This table holds density and bulk modulus of 12 crystals that contain zinc. Each value is a MACE-MPA-0+D3(BJ) result from MACE 0.3.16.

| crystal | density (g/cm³) | bulk modulus (GPa) |
|---|---|---|
| Zn2Cd2GeSnO8 (Pmm2) | 6.380 | 140 |
| Zn5TeC2 (P-62m) | 5.941 | 61 |
| ZnSn5O6 (Cm) | 5.784 | 46 |
| ZnSn3O4 (Pmm2) | 5.603 | 42 |
| Zn3Cd5Se8 (Cm) | 5.461 | 51 |
| MgZn2GaInO6 (Pm) | 5.432 | 139 |
| Zn2Al2GaInO8 (Cm) | 5.420 | 179 |
| ZnAlGaO4 (Imma) | 5.311 | 187 |
| ZnSe (zinc blende) | 5.250 | 65 |
| ZnBe3Te2SeS (Cm) | 4.743 | 72 |
| ZnBe3TeSe2S (Cm) | 4.504 | 81 |
| MgZnSe2 (P3m1) | 4.203 | 55 |

Sorting by density does not bring out any clear order in bulk modulus. 6.380 g/cm³ for Zn2Cd2GeSnO8 is the highest density listed. The lowest is 4.203 g/cm³, for MgZnSe2.